The table lists 11 crystals that contain strontium with their effective electron mass and band gap. Every value comes from my r2SCAN calculations in VASP 6.6.1.

<table>
<tr><th>crystal</th><th>electron mass (mₑ)</th><th>band gap (eV)</th></tr>
<tr><td>SrGa2Te4 (Cccm)</td><td>0.250</td><td>0.764</td></tr>
<tr><td>Ba2SrSn3O9 (P4/mmm)</td><td>0.205</td><td>1.717</td></tr>
<tr><td>Sr2ZrSnO6 (Fm-3m)</td><td>0.385</td><td>4.982</td></tr>
<tr><td>Ba2SrTi3O9 (P4/mmm)</td><td>0.631</td><td>2.195</td></tr>
<tr><td>Sr2PbO4 (I4/mmm)</td><td>0.414</td><td>1.829</td></tr>
<tr><td>BaSr2Cl6 (P-6)</td><td>0.595</td><td>5.126</td></tr>
<tr><td>Sr3PbO4 (Pm-3m)</td><td>0.349</td><td>1.867</td></tr>
<tr><td>BaSrZrTiO6 (P4_2/mmc)</td><td>0.648</td><td>2.850</td></tr>
<tr><td>Sr3Zr2HfO9 (P4/mmm)</td><td>0.517</td><td>3.954</td></tr>
<tr><td>SrAg2Te2 (P-3m1)</td><td>0.137</td><td>1.365</td></tr>
<tr><td>BaSrHfGeO6 (F-43m)</td><td>0.442</td><td>4.931</td></tr>
</table>

I get the largest effective electron mass for BaSrZrTiO6 (0.648 mₑ) and the smallest effective electron mass for SrAg2Te2 (0.137 mₑ). Where the band gap is larger, the effective electron mass is mostly larger as well.

Sr2ZrSnO6 and Ba2SrTi3O9 don't fit the trend. Although Sr2ZrSnO6 has the larger band gap (4.982 eV versus 2.195 eV), its effective electron mass is smaller: 0.385 mₑ against 0.631 mₑ. Split by whether they contain barium, the crystals give mean effective electron masses of 0.504 mₑ (those 5) and 0.342 mₑ (the rest). These results don't show which of the crystals can be made. Some of them exist only on paper.